For 10 films that contain hafnium we calculated the band gap, ionisation energy and electron affinity with LDA, using SIESTA, and the results are collected in the table below.

\begin{tabular}{lrrrrr}
\hline
crystal & crystal structure & film & band gap (eV) & ionisation energy (eV) & electron affinity (eV) \\
\hline
HfO2(010) & P2\_1/c & 10.4 Å & 2.19 & 3.7 & 1.5 \\
Zr2HfO6(010) & – & 8 Å, Hf at the surface & 2.32 & 4.0 & 1.7 \\
ZrHfO4(100) & Pmmn & 3.5 Å & 3.56 & 6.2 & 2.6 \\
Hf3Ta2O10(001) & – & 8 Å, Ta at the surface & 0.32 & 3.6 & 3.3 \\
HfSO(001) & P2\_13 & 5.6 Å & 2.50 & 5.9 & 3.4 \\
HfWO4(100) & P4/nmm & 3.5 Å & 0.23 & 3.9 & 3.7 \\
HfSiO4(110) & I4\_1/amd & 4.7 Å & 4.01 & 8.0 & 4.0 \\
ZrHf3O8(010) & Cmmm & 6.9 Å & 3.67 & 7.7 & 4.0 \\
HfTiO4(100) & I-4m2 & 9.7 Å & 2.31 & 6.6 & 4.3 \\
Hf3V2O10(001) & – & 8 Å, V at the surface & 0.36 & 4.8 & 4.4 \\
\hline
\end{tabular}

Across the table, the band gap ranges from 0.23 eV for HfWO4(100) to 4.01 eV for HfSiO4(110). On the whole, crystals with a higher ionisation energy also tend to have a larger band gap, although the trend is not without exceptions. A counterexample is HfTiO4(100), whose ionisation energy (6.6 eV) is higher than that of HfSO(001) (5.9 eV) but whose band gap (2.31 eV) is smaller than the value for HfSO(001) (2.50 eV). Averaged over the 3 crystals that contain zirconium, the band gap is 3.18 eV, whereas the remaining crystals average 1.70 eV.